## Crystals that contain arsenic and their longitudinal speed of sound, elastic constant C44 and elastic constant C13

The table below lists the longitudinal speed of sound, elastic constant C44 and elastic constant C13 of 10 crystals that contain arsenic, as calculated with PBEsol in VASP.

```
crystal             longitudinal speed of sound (km/s)  C44 (GPa)  C13 (GPa)
Nb2AsC (P6_3/mmc)                                 7.04        184     176.09
AlIn2As2N (I-4m2)                                 4.80         42      63.61
Al5As2P3 (I-4m2)                                  6.88         56      61.37
In4AsP3 (I-42m)                                   4.58         41      50.33
Al4Sb2AsP (I-42m)                                 5.41         43      48.56
Ga4SbAs3 (I-42m)                                  4.65         50      45.73
GaIn2As2P (P3m1)                                  4.46         28      34.45
GaInAs2 (R3m)                                     4.35         29      33.13
Ga6Sb3As2P (P3m1)                                 4.51         31      29.54
RbSr2AsBr2 (P-6m2)                                3.29         13      11.90
```

A tendency can be seen in the table: a higher elastic constant C44 mostly comes with a higher longitudinal speed of sound. An exception is Ga4SbAs3. Its elastic constant C44 of 50 GPa exceeds the 42 GPa of AlIn2As2N, but its longitudinal speed of sound, 4.65 km/s, is lower than that of AlIn2As2N, 4.80 km/s. The 3 crystals that contain aluminium have a mean longitudinal speed of sound of 5.70 km/s, while the others have one of 4.70 km/s. The highest longitudinal speed of sound is found for Nb2AsC and the lowest for RbSr2AsBr2.

These calculations do not determine whether every crystal listed can be made. Several exist only on paper.